A table of Poisson's ratio, shear modulus, lattice parameter b and bulk modulus for crystals of space group P1 that contain selenium

Each row of the table is one of 12 crystals of space group P1 that contain selenium. The Poisson's ratio, shear modulus, lattice parameter b and bulk modulus are given for each. The calculations used PET-OMat-S and were run in UPET.

```
crystal        Poisson's ratio  shear modulus (GPa)  b (Å)  bulk modulus (GPa)
Li6Sb2Se3S3               0.17                 17.1  7.317                  20
Al2TeSe2                  0.21                 17.4  6.995                  24
Hf2Sn2Te3Se4S             0.27                  5.5  7.186                  10
Li2AlGaTeSe3              0.28                 17.1  7.102                  33
Li2AlInSeS3               0.29                 19.3  5.769                  39
Zn4Te2SeS                 0.29                 24.5  8.332                  51
Zn4TeSe2S                 0.29                 25.6  7.834                  53
GeSn2TeSe3                0.32                 10.6  7.972                  27
Mg7Zn2CdSe4S6             0.33                 19.7  7.042                  52
Pt8SeS7                   0.34                 48.8  6.537                 138
Cd4TeSe2S                 0.35                 14.7  8.460                  43
In4TeSeS4                 0.38                 15.3  6.924                  58
```

For In4TeSeS4 the Poisson's ratio is 0.38. No crystal in the table goes above that. For Li6Sb2Se3S3 it is 0.17, and none goes below. Now compare Poisson's ratio and bulk modulus. Crystals with a higher Poisson's ratio mostly have a higher bulk modulus as well. This is a tendency, not a strict rule. Here is a case that breaks the rule. Cd4TeSe2S has a Poisson's ratio of 0.35, Zn4TeSe2S one of 0.29. So the Poisson's ratio is higher for Cd4TeSe2S. Its bulk modulus is 43 GPa, though, and that is lower than 53 GPa for Zn4TeSe2S. We see the same kind of exception for GeSn2TeSe3 and Li2AlInSeS3. The Poisson's ratio is higher for GeSn2TeSe3 (0.32) than for Li2AlInSeS3 (0.29). The bulk modulus does not follow. It is lower for GeSn2TeSe3 (27 GPa) than for Li2AlInSeS3 (39 GPa). In this table, 3 crystals contain lithium. Their mean Poisson's ratio is 0.25. The remaining crystals average 0.31.